Table of density of states near the Fermi level and work function for films that contain aluminium

For 13 films that contain aluminium I calculated the density of states near the Fermi level and work function with PBE, using VASP 6.6.1, and collected the results below. These runs start from structures that PBEsol had already relaxed.

| crystal | crystal structure | film | DOS within 0.2 eV of the Fermi level (states/eV per atom) | work function (eV) |
|---|---|---|---|---|
| AlFe3(111) | Cu3Au type | 10.4 Å | 0.95 | 4.80 |
| AlRu(110) | CsCl type | 10.5 Å | 0.94 | 4.72 |
| AlCo(110) | CsCl type | 6.0 Å | 0.85 | 4.80 |
| AlNi2Cu(110) | Pmm2 | 6.2 Å | 0.75 | 4.79 |
| Al2NiRu(110) | – | 10 Å, Al at the surface | 0.52 | 4.80 |
| CaYAl4Si4(11-20) | – | 8 Å, Y at the surface | 0.47 | 3.92 |
| Al3Co(111) | Cu3Au type | 13.0 Å | 0.44 | 4.27 |
| Al4Pt(110) | I4/m | 8.8 Å | 0.40 | 4.39 |
| Al2Cu(101) | I4/mcm | 9.4 Å | 0.39 | 4.53 |
| Al3Cu(111) | Cu3Au type | 9.0 Å | 0.38 | 4.03 |
| Al2CuAg(11-20) | P-6m2 | 8.5 Å | 0.35 | 4.13 |
| AlAgAu(11-20) | R3m | 5.9 Å | 0.30 | 4.27 |
| Al2CS(11-20) | R3m | 5.1 Å | 0.24 | 3.60 |

Work function and density of states near the Fermi level tend to move together here. The crystals with a larger work function mostly show a higher density of states near the Fermi level. AlAgAu(11-20) and CaYAl4Si4(11-20) go against this. AlAgAu(11-20) has the larger work function of the two (4.27 eV against 3.92 eV), yet its density of states near the Fermi level is lower: 0.30 states/eV per atom against 0.47 states/eV per atom.